### Computed band gaps for crystals of space group Ibam

For 9 crystals of space group Ibam, the band gaps were calculated with mBJ in VASP 6.6.1 and are given in the table. The structures were not relaxed with the method used here but with PBEsol. The mean atomic mass is not a result of the calculations but follows from the formula.

```
crystal	mean atomic mass (u)	band gap (eV)
Na2MgSe2	45.65	3.978
Na2CaSe2	48.80	4.098
Na2ZnSe2	53.86	3.721
LiAg3S2	65.78	2.342
NaAg3S2	68.45	2.250
CuAg3S2	75.21	1.242
Rb2MnTe2	96.21	1.575
Ag3AuS2	97.45	0.544
Ba2ZnSb2	116.71	0.816
```

The band gap ranges from 0.544 eV for Ag3AuS2 to 4.098 eV for Na2CaSe2. In general, the band gap is smaller where the mean atomic mass is higher. The tendency does not hold for Na2CaSe2 and Na2MgSe2. Although Na2CaSe2 has a higher mean atomic mass, 48.80 u against 45.65 u, its band gap of 4.098 eV is larger than the 3.978 eV of Na2MgSe2. Crystals that contain selenium, 3 in number, have a mean band gap of 3.932 eV, while the rest average 1.462 eV.